# Crystals that contain sulfur: calculated bulk modulus, mean nearest-neighbour distance and shear modulus

Using LAMMPS 22 Jul 2025, we computed the bulk modulus, mean nearest-neighbour distance and shear modulus of 14 crystals that contain sulfur at the Stillinger-Weber level. The results are listed in the table.

\begin{tabular}{lrrrr}
\hline
crystal & structure & bulk modulus (GPa) & mean nearest-neighbour distance (Å) & shear modulus (GPa) \\
\hline
Cd10Te8SeS & Pm & 45 & 2.7240 & 22.0 \\
Cd4TeSe2S & P3m1 & 51 & 2.6083 & 28.3 \\
Zn2Cd4Te5S & P1 & 51 & 2.6106 & 22.4 \\
Cd3TeSeS & Cm & 51 & 2.5973 & 28.7 \\
Zn3Cd3Te4S2 & Pm & 60 & 2.5492 & 26.4 \\
Cd5Hg2TeS6 & R3m & 61 & 2.5435 & 31.7 \\
Cd2Hg2SeS3 & Pmm2 & 61 & 2.5448 & 29.9 \\
Cd4HgS5 & P3m1 & 62 & 2.5274 & 37.6 \\
Hg4SeS3 & Cm & 64 & 2.5471 & 22.7 \\
Zn3Hg2Se3S2 & R3m & 68 & 2.4564 & 26.5 \\
Zn3Hg2SeS4 & Imm2 & 74 & 2.4059 & 23.2 \\
Zn8Cd2TeSe4S5 & Pm & 76 & 2.4091 & 33.8 \\
Zn5TeSeS3 & C222 & 81 & 2.4098 & 28.3 \\
Zn2SeS & R3m & 84 & 2.3827 & 34.3 \\
\hline
\end{tabular}

For the majority of entries, a crystal whose bulk modulus is higher than that of another has a smaller mean nearest-neighbour distance. This trend is not without exceptions. Hg4SeS3 has a higher bulk modulus than Cd5Hg2TeS6 (64 GPa against 61 GPa), yet its mean nearest-neighbour distance is larger (2.5471 Å against 2.5435 Å). Of all entries, the mean nearest-neighbour distance is largest for Cd10Te8SeS, at 2.7240 Å, and smallest for Zn2SeS, at 2.3827 Å.

Calculations of this kind do not show whether all of these crystals can be made, and some of them exist only on paper.